For 7 sheets that contain molybdenum, we calculated the work function and density of states near the Fermi level with r2SCAN, using the unnamed code. The results are collected in the table. Note the two steps: the structures were relaxed with PBE+D3(BJ), and the properties were calculated afterwards with a different method.

```
crystal	form	work function (eV)	DOS within 0.2 eV of the Fermi level (states/eV per atom)
ReMoS4	single layer	4.635	0.478
VMoS4	3 layers	6.130	0.493
ReMoSe4	2 layers	4.312	0.409
TaMoSe4	single layer	5.547	0.541
MoTe2	2 layers	4.568	0.247
NbMoSe4	4 layers	5.690	0.540
ReMo4S10	2 layers	4.316	0.362
```

With 0.541 states/eV per atom, the density of states near the Fermi level of TaMoSe4 is the highest in this table. The density of states near the Fermi level of MoTe2, 0.247 states/eV per atom, is the lowest. As a tendency, a crystal with a larger work function also has a higher density of states near the Fermi level. One exception is VMoS4, whose work function of 6.130 eV is larger than the 5.547 eV of TaMoSe4, whilst its density of states near the Fermi level, 0.493 states/eV per atom, is lower than 0.541 states/eV per atom. If you split the table into the 3 crystals that contain selenium and the rest, the mean density of states near the Fermi level is 0.497 states/eV per atom for the first group and 0.395 states/eV per atom for the second. A close work function does not mean a close density of states near the Fermi level. For ReMoS4, the work function is 4.635 eV and the density of states near the Fermi level 0.478 states/eV per atom, for MoTe2 the work function is 4.568 eV and the density of states near the Fermi level 0.247 states/eV per atom.